**Table of lattice parameter a and minimum direct gap for crystals of space group Fm-3m that contain oxygen**

The lattice parameter a and minimum direct gap given here for 11 crystals of space group Fm-3m that contain oxygen are calculated values, obtained with r2SCAN in VASP. The mean atomic mass follows from the composition and is therefore not a calculated result.

| crystal | a (Å) | minimum direct gap (eV) | mean atomic mass (u) |
|---|---|---|---|
| Ba2TaGaO6 | 8.0707 | 4.4 | 62.13 |
| Sr2SbPO6 | 7.9010 | 3.4 | 42.40 |
| Ca2MgWO6 | 7.7943 | 3.3 | 38.43 |
| Sr2HfTiO6 | 8.0146 | 3.0 | 49.76 |
| Ba2YBiO6 | 8.6100 | 2.8 | 66.85 |
| TaTlPb2O6 | 8.3231 | 2.6 | 89.57 |
| Ba2TaSbO6 | 8.5126 | 2.0 | 67.34 |
| ScTaGe2O6 | 8.0164 | 2.0 | 46.72 |
| Ba2ZnTeO6 | 8.1468 | 1.5 | 56.36 |
| TaPb2BiO6 | 8.5123 | 1.2 | 90.03 |
| MgV2O6 | 7.3481 | 0.2 | 24.69 |

Values of minimum direct gap extend from 0.2 eV, calculated for MgV2O6, up to 4.4 eV, calculated for Ba2TaGaO6. In the present data, the lattice parameter a and the minimum direct gap are not related in any evident way.